Listed here are the density of states near the Fermi level, longitudinal speed of sound, bulk modulus and lattice parameter c of 6 crystals of space group Pmm2 that contain tin. All values were obtained from PBEsol calculations run in VASP.

```
crystal,DOS within 0.2 eV of the Fermi level (states/eV per atom),longitudinal speed of sound (km/s),bulk modulus (GPa),c (Å)
CdSnTeSe,0.144,3.118,37,4.4301
NiAg5Sn2,0.344,3.871,110,5.1520
Ag3Pd3Sn2,0.389,4.067,137,4.9738
ZnAg6Sn,0.326,3.772,107,5.0117
CuAg5Sn2,0.281,3.762,104,5.0994
HgSnTeSe,0.223,2.771,39,4.3824
```

Where a crystal has a higher density of states near the Fermi level than another, its longitudinal speed of sound is in most cases higher as well. Exceptions exist, such as HgSnTeSe compared with CdSnTeSe. The density of states near the Fermi level of HgSnTeSe (0.223 states/eV per atom) is higher than that of CdSnTeSe (0.144 states/eV per atom), but its longitudinal speed of sound (2.771 km/s) is lower than 3.118 km/s. The highest longitudinal speed of sound in the table is found for Ag3Pd3Sn2 (4.067 km/s), and the lowest longitudinal speed of sound for HgSnTeSe (2.771 km/s).